For 10 crystals of three elements, the maximum atomic spin moment, density, volume per atom and degree of spin polarisation near the Fermi level were calculated with PBEsol, using the unnamed code. The results are given in the following table.

| crystal | max. spin moment of an atom (μB) | density (g/cm³) | volume per atom (Å³) | degree of spin polarisation (%) |
|---|---|---|---|---|
| Ni2Pt3Ir5 (Cm) | 0.29 | 20.1 | 13.715 | 8.83 |
| MnPd2As (Heusler) | 3.85 | 9.6 | 14.778 | 10.79 |
| LaTiPb4 (P6/mmm) | 1.53 | 10.1 | 27.773 | 15.01 |
| FeBO3 (R-3c) | 3.74 | 4.3 | 8.952 | 22.57 |
| Cr3MoAs4 (P2/m) | 2.39 | 7.3 | 15.650 | 27.00 |
| YMnSi (P4/nmm) | 1.88 | 5.4 | 17.731 | 38.64 |
| FeCoNi (I4mm) | 2.48 | 9.0 | 10.665 | 64.37 |
| Ca2VO4 (I4/mmm) | 0.58 | 4.0 | 11.644 | 81.43 |
| TiVO4 (Cmmm) | 0.73 | 4.5 | 10.013 | 97.23 |
| NaCr2S4 (P2/m) | 2.41 | 3.2 | 19.209 | 97.81 |

The data indicate that a lower degree of spin polarisation near the Fermi level is usually found alongside a higher density. One departure from this concerns FeCoNi and FeBO3. Although the density of FeCoNi is higher, at 9.0 g/cm³ against 4.3 g/cm³, its degree of spin polarisation near the Fermi level is higher, at 64.37 % against 22.57 %.